Table of density and volume per atom for crystals of space group P4/mmm

The table lists the density and volume per atom of 10 crystals of space group P4/mmm, calculated with PET-OMat-S in UPET. Mean atomic mass comes from the formula alone, not from the calculations.

| crystal | mean atomic mass (u) | density (g/cm³) | volume per atom (Å³) |
|---|---|---|---|
| Zn2AlCu3 | 58 | 7.41 | 13.009 |
| MnW | 119 | 14.69 | 13.500 |
| BiSb | 165 | 8.37 | 32.801 |
| Mn6ZnGeC2 | 49 | 7.36 | 11.088 |
| Nb2NiWMo4 | 102 | 10.61 | 15.881 |
| SrCaTi2O6 | 32 | 4.42 | 12.007 |
| AgPd | 107 | 10.81 | 16.464 |
| Sr2ZrSnO6 | 48 | 5.61 | 14.233 |
| La6AlPb | 133 | 6.94 | 31.929 |
| NbV3N4 | 38 | 6.60 | 9.495 |

The tendency is clear but not strict: a higher mean atomic mass usually means a larger volume per atom. Zn2AlCu3 and Sr2ZrSnO6 do not fit. The mean atomic mass is higher for Zn2AlCu3 (58 u against 48 u), while the volume per atom of Zn2AlCu3 is smaller (13.009 Å³ against 14.233 Å³). The largest volume per atom in the table belongs to BiSb (32.801 Å³), the smallest to NbV3N4 (9.495 Å³).

The list may include crystals that cannot be made. Such calculations do not decide this, and some entries exist only on paper.